## Band gaps of crystals of space group Pmn2_1 that contain oxygen

HSE06@PBE calculations in GPAW 26.7.0 supplied the band gaps of the 9 crystals of space group Pmn2_1 that contain oxygen in the following table. Before these calculations, all structures were relaxed with PBE. The column of mean atomic mass derives from the formula alone, not from the calculations.

\begin{tabular}{lrr}
\hline
crystal & mean atomic mass (u) & band gap (eV) \\
\hline
AuHO2 & 57.5 & 3.0 \\
WSnO5 & 54.6 & 2.7 \\
HfGeO4 & 52.5 & 3.5 \\
HgSO4 & 49.4 & 3.2 \\
ZrGeO4 & 38.0 & 3.5 \\
InHO2 & 37.0 & 3.2 \\
GaHO2 & 25.7 & 4.6 \\
Li3AsO4 & 20.0 & 6.1 \\
AlHO2 & 15.0 & 7.5 \\
\hline
\end{tabular}

On the whole, the band gap is smaller where the mean atomic mass is higher. A departure from this is found for HfGeO4 and InHO2. Although the mean atomic mass of HfGeO4 is higher (52.5 u versus 37.0 u), its band gap is larger (3.5 eV versus 3.2 eV). Down the group the band gap falls at each step: AlHO2 7.5 eV, GaHO2 4.6 eV, InHO2 3.2 eV. The largest band gap belongs to AlHO2 (7.5 eV) and the smallest to WSnO5 (2.7 eV).